The table below lists the volume per atom and bulk modulus of 8 crystals that contain carbon, as they were calculated with SevenNet-l3i5 in SevenNet. Unlike the other columns, the mean atomic mass was not calculated but taken from the chemical formula.

```
crystal             mean atomic mass (u)  volume per atom (Å³)  bulk modulus (GPa)
GePb2C (Cm)                          125                25.940               45.12
Ta3AlC (Pm-3m)                       116                15.478              246.48
ZrHfC2 (P4/mmm)                       73                12.875              232.71
GeSn4C3 (P-43m)                       73                19.007               98.21
TiTaNbC3 (P-3m1)                      60                10.973              281.64
HfTi2CN2 (P3m1)                       52                10.610              261.40
NbWSi3C5 (P3m1)                       42                11.640              183.22
ZrTa2Si9C12 (P31m)                    35                11.580              192.03
```

The bulk modulus ranged from 45.12 GPa for GePb2C to 281.64 GPa for TiTaNbC3. Crystals with a larger volume per atom tended to have a lower bulk modulus.

This did not hold for Ta3AlC and NbWSi3C5. The volume per atom of Ta3AlC was larger (15.478 Å³ against 11.640 Å³), while its bulk modulus was higher (246.48 GPa against 183.22 GPa). Averaged over the 3 crystals that contain tantalum, the bulk modulus came to 240.05 GPa, against 164.13 GPa for the remaining crystals.